We calculate the density and lattice parameter a of 7 crystals of space group P-31m that contain oxygen. We use PBE and run the calculations in GPAW 26.7.0. The table below shows the results. The mean atomic mass is not a calculated result. It follows from the formula alone. PBE tends to overestimate volumes slightly. As a result, its densities are slightly too low.

```
crystal	density (g/cm³)	mean atomic mass (u)	a (Å)
HgAs2O6	6.8	49.6	4.959
SrBi2O6	6.7	66.8	5.630
PbSb2O6	6.7	60.7	5.367
AlInCu2O4	5.7	41.6	5.397
SrSb2O6	5.3	47.5	5.339
SrAs2O6	4.7	37.1	4.958
MnAs2O6	5.1	33.4	4.891
```

The lattice parameter a of SrBi2O6 is 5.630 Å. This is the largest value here. The smallest value belongs to MnAs2O6, at 4.891 Å. The table shows a trend. The lattice parameter a is usually larger in crystals whose mean atomic mass is higher. An exception is HgAs2O6 against AlInCu2O4. Its mean atomic mass is higher (49.6 u against 41.6 u), yet its lattice parameter a is smaller (4.959 Å against 5.397 Å). The mean lattice parameter a is 4.936 Å for the 3 crystals that contain arsenic and 5.433 Å for all others.